For 19 crystals that contain sodium we computed the Debye temperature, shear modulus and maximum zone-centre phonon frequency without LO shift at the PET-OMat-S level in UPET. The results are given in the following table.

```
crystal              elastic Debye temperature (K)  shear modulus (GPa)  max. phonon at Γ, no LO shift (cm⁻¹)
NaVSO2 (P4/mmm)                              651.9                 74.7                                 444.8
Na2HfCoO4 (C2/m)                             456.4                 60.4                                 591.5
Na2Cu2WO6 (C2/m)                             381.9                 38.9                                 747.7
NaIrS2 (P-3m1)                               304.8                 37.1                                 342.2
NaTiBrN (R3m)                                382.1                 35.6                                 401.1
NaCu2 (cubic Laves)                          306.6                 28.3                                 237.3
Th3Na (Cu3Au type)                           161.2                 22.1                                 184.8
NaTiAs (P4/nmm)                              276.4                 20.1                                 290.9
NaGdInHg (P4/nmm)                            171.9                 18.5                                 170.6
NaAg2PS4 (I-42m)                             244.0                 15.5                                 490.2
Na2AgN (P4/mmm)                              264.1                 15.2                                 592.2
NaZn2AlTe4 (I-42m)                           174.7                 12.3                                 300.6
K3NaH4 (Pmmm)                                337.7                 11.5                                 814.4
NaSrP (P4/nmm)                               227.6                 11.4                                 260.4
NaAl2AgTe4 (I-4)                             147.3                  8.6                                 307.3
NaAgCl2 (R-3m)                               179.6                  8.5                                 181.1
Na4HgSb2 (R-3m)                              148.4                  7.8                                 179.0
Na3I2Br (P-6m2)                              148.6                  6.9                                 188.3
Na9Ga4 (Cmcm)                                179.0                  6.0                                 186.8
```

The maximum zone-centre phonon frequency without LO shift is highest for K3NaH4 (814.4 cm⁻¹) and lowest for NaGdInHg (170.6 cm⁻¹). There is a tendency for a higher Debye temperature to come with a higher maximum zone-centre phonon frequency without LO shift, with some exceptions. One exception is NaAgCl2 compared with NaAl2AgTe4: NaAgCl2 has the higher Debye temperature of the two (179.6 K against 147.3 K), yet its maximum zone-centre phonon frequency without LO shift is lower (181.1 cm⁻¹ against 307.3 cm⁻¹).